Set: 8 crystals that contain sodium. Quantities: bulk modulus, elastic constant C11, Young's modulus and density. Source: PET-OMat-S calculations in UPET.

```
crystal     structure  bulk modulus (GPa)  C11 (GPa)  Young's modulus (GPa)  density (g/cm³)
Na5Li3          Im-3m                9.19       10.5                   9.18            0.924
NaLi7           Im-3m               12.20       13.4                  11.17            0.672
Na5BrCl4       I4/mmm               21.62       38.5                  33.37            2.323
NaGaS2         I4/mcm               31.29       39.7                  35.51            3.130
Na5Cd2As3      I4/mmm               29.93       61.2                  45.67            3.840
NaGdInHg       P4/nmm               37.99       66.8                  47.85            7.836
NaGe2       CdI2 type               28.93       76.4                  31.91            3.779
Na2MnCoAs2      P-4m2               40.83       88.1                  65.98            4.685
```

- A higher Young's modulus usually goes with a higher bulk modulus in this table.
- Compare Na5BrCl4 and NaGe2. Na5BrCl4 has the higher Young's modulus, 33.37 GPa against 31.91 GPa. Its bulk modulus, 21.62 GPa, is still lower than the 28.93 GPa of NaGe2.
- Of all entries, Na2MnCoAs2 shows the highest bulk modulus, 40.83 GPa. At the other end is Na5Li3, with 9.19 GPa.